# Calculated band gap and effective hole mass for crystals of four elements

None of the numbers in this table were measured. They are the band gap and effective hole mass of 6 crystals of four elements, computed with PBE+D2 in Quantum ESPRESSO 7.5. The crystal structures used here had been relaxed beforehand with a different method, PBEsol. The mean atomic mass in the table is not a result of the calculations. It follows directly from the chemical formula.

```
crystal    structure  band gap (eV)  hole mass (mₑ)  mean atomic mass (u)
AlGa2Sb2P      I-4m2            0.5            0.12                  73.5
AlGaSbP          R3m            0.4            0.15                  62.4
AlGa2As2P      I-4m2            1.3            0.18                  57.9
AlGaIn2S6         R3            1.0            0.66                  51.9
Al2GaInS6      P-3m1            1.0            0.33                  43.1
Al2GaInO6      P-3m1            2.7            1.49                  33.5
```

Of all the crystals in the table, Al2GaInO6 has the largest effective hole mass, at 1.49 mₑ, and AlGa2Sb2P has the smallest, at 0.12 mₑ. The mean atomic mass and the effective hole mass are broadly linked in an inverse way, in that crystals with a higher mean atomic mass mostly show a smaller effective hole mass. Compare AlGaIn2S6 and Al2GaInS6: the mean atomic mass is higher for AlGaIn2S6 (51.9 u, against 43.1 u), while the effective hole mass is larger (0.66 mₑ, against 0.33 mₑ). If we separate the 3 crystals that contain indium from the rest, the mean effective hole mass comes to 0.83 mₑ for that group and 0.15 mₑ for the others. Band gaps calculated with PBE+D2 are usually smaller than measured ones. One limitation applies throughout: calculations like these do not establish that each crystal can be made, and some are purely hypothetical.